Table of band gaps for crystals that contain lithium

Calculations with RPBE in GPAW 26.7.0 give the band gaps of 7 crystals that contain lithium. The table collects the results. A prior relaxation with PBEsol provided the crystal structures. Unlike the other columns, the mean atomic mass requires no calculation. The formula determines it. These calculations cannot tell us whether every crystal listed can be made. Some are known only on paper.

| crystal | structure | band gap (eV) | mean atomic mass (u) |
|---|---|---|---|
| Li7TaO6 | R3 | 4.56 | 23.3 |
| Li7NbO6 | R3 | 3.87 | 17.0 |
| Li7VO6 | R3 | 1.87 | 14.0 |
| LiCoO2 | P6_3mc | 1.18 | 24.5 |
| Li3Ni3AgO8 | R-3m | 0.00 | 28.9 |
| LiPt4Bi2P | P4/mmm | 0.00 | 154.5 |
| LiNiSeS | P3m1 | 0.00 | 44.2 |

The band gap and the mean atomic mass tend to move in opposite directions. Where the band gap is larger, the mean atomic mass is mostly lower. Li7TaO6 is an exception. Its band gap is larger than that of Li7VO6 (4.56 eV against 1.87 eV). Yet its mean atomic mass, 23.3 u, is higher than that of Li7VO6, 14.0 u. In the series Li7VO6 1.87 eV, Li7NbO6 3.87 eV, Li7TaO6 4.56 eV, one element is replaced by the next one down its group. With each step, the band gap increases.